Minimum direct gap, elastic constant C11, elastic constant C12 and Young's modulus in a set of crystals of three elements

The table covers 11 crystals of three elements. Its columns give the minimum direct gap, elastic constant C11, elastic constant C12 and Young's modulus, computed with GFN1-xTB in tblite.

```
crystal   structure  minimum direct gap (eV)  C11 (GPa)  C12 (GPa)  Young's modulus (GPa)
ZnAg6Cl8      Fm-3m                      2.1       88.4         39                  35.23
CuAg3I4        R-3m                      1.6       86.0         47                  50.87
Cu3IBr2       P-3m1                      1.4       98.5         54                  60.62
Si4Ge5Sn        I-4                      0.9      118.4         52                  94.25
WSeS         P6_3mc                      2.1      195.0         29                  97.42
Si5PbN8         I-4                      2.6      260.8        145                 214.25
Si4PbC5         I-4                      2.6      318.1        105                 292.93
HfSi5N8        R-3m                      1.5      435.3         95                 374.60
Si5GeN8        R-3m                      2.2      478.1        110                 418.38
GeSnC14       P-42m                      3.4      608.5        249                 566.53
GeSnC14       P-4m2                      3.7      704.0        158                 567.41
```

Here elastic constant C12 and minimum direct gap mostly rise together. A higher elastic constant C12 usually comes with a larger minimum direct gap. Cu3IBr2 and WSeS break the pattern. With 54 GPa against 29 GPa, Cu3IBr2 has the higher elastic constant C12. Its minimum direct gap of 1.4 eV is smaller than the 2.1 eV of WSeS. The mean minimum direct gap is 3.2 eV for the 3 crystals that contain carbon, and 1.8 eV for the rest.